**Table of minimum direct gaps for crystals of space group C2**

Calculations with HSE06@PBE in GPAW 26.7.0 give the minimum direct gaps of 8 crystals of space group C2. The table collects the results. Before these calculations, all structures were relaxed with PBE. Unlike the other columns, the mean atomic mass requires no calculation. The formula determines it.

```json
[
  {"crystal": "AlGaN2O8", "minimum direct gap (eV)": 6.27, "mean atomic mass (u)": 21.06},
  {"crystal": "Li2HfWO6", "minimum direct gap (eV)": 5.32, "mean atomic mass (u)": 47.22},
  {"crystal": "Sb2AsPO10", "minimum direct gap (eV)": 3.83, "mean atomic mass (u)": 36.39},
  {"crystal": "Si3Se2O4", "minimum direct gap (eV)": 3.77, "mean atomic mass (u)": 34.02},
  {"crystal": "AlInHgSe2O2", "minimum direct gap (eV)": 2.03, "mean atomic mass (u)": 76.05},
  {"crystal": "Si2SnSe6", "minimum direct gap (eV)": 1.69, "mean atomic mass (u)": 72.08},
  {"crystal": "CdHg5Se6", "minimum direct gap (eV)": 1.43, "mean atomic mass (u)": 132.43},
  {"crystal": "Te5Se", "minimum direct gap (eV)": 0.67, "mean atomic mass (u)": 119.50}
]
```

Among these crystals, the minimum direct gap of AlGaN2O8 is largest, namely 6.27 eV. That of Te5Se is smallest, namely 0.67 eV. An inverse trend is visible. Crystals with a larger minimum direct gap mostly show a lower mean atomic mass. Not every pair follows this. Li2HfWO6 has a minimum direct gap of 5.32 eV, and Si3Se2O4 one of 3.77 eV. The mean atomic mass of Li2HfWO6 is higher, however, at 47.22 u compared with 34.02 u.